We calculate the volume per atom, density and band gap of 12 crystals that contain hafnium with BLYP in SIESTA, and the table below gives the results.

```
crystal	volume per atom (Å³)	density (g/cm³)	band gap (eV)
HfWO4 (P4/mmm)	10.906	10.82	0.00
HfO2 (fluorite)	11.316	10.30	3.73
HfO2 (Pca2_1)	11.760	9.91	4.27
HfO2 (P4_2/nmc)	11.780	9.89	4.56
ZrHfO4 (Cmmm)	13.280	6.95	3.38
ZrHfTi2O8 (P2)	13.451	5.08	2.69
HfTiPb2O6 (P4/mmm)	13.972	8.76	1.65
Sr2HfNbO6 (P4/mmm)	14.264	6.32	0.00
HfMn4Al8 (I4/mmm)	14.682	5.34	0.00
Zr2HfPb3O9 (Cmmm)	15.121	8.25	2.30
HfSi2O6 (C222)	17.614	3.46	4.92
Hf4SeS7 (R3m)	24.941	5.64	0.63
```

Crystals with a higher density mostly have a smaller volume per atom. The tendency does not hold for Zr2HfPb3O9 and ZrHfTi2O8. Although Zr2HfPb3O9 has the higher density of the two, 8.25 g/cm³ against 5.08 g/cm³, its volume per atom of 15.121 Å³ is larger than the 13.451 Å³ of ZrHfTi2O8. The mean atomic mass of Zr2HfPb3O9 is 75.10 u, while that of ZrHfTi2O8 is 41.12 u. This difference outweighs the larger volume per atom of Zr2HfPb3O9 and makes it the denser crystal.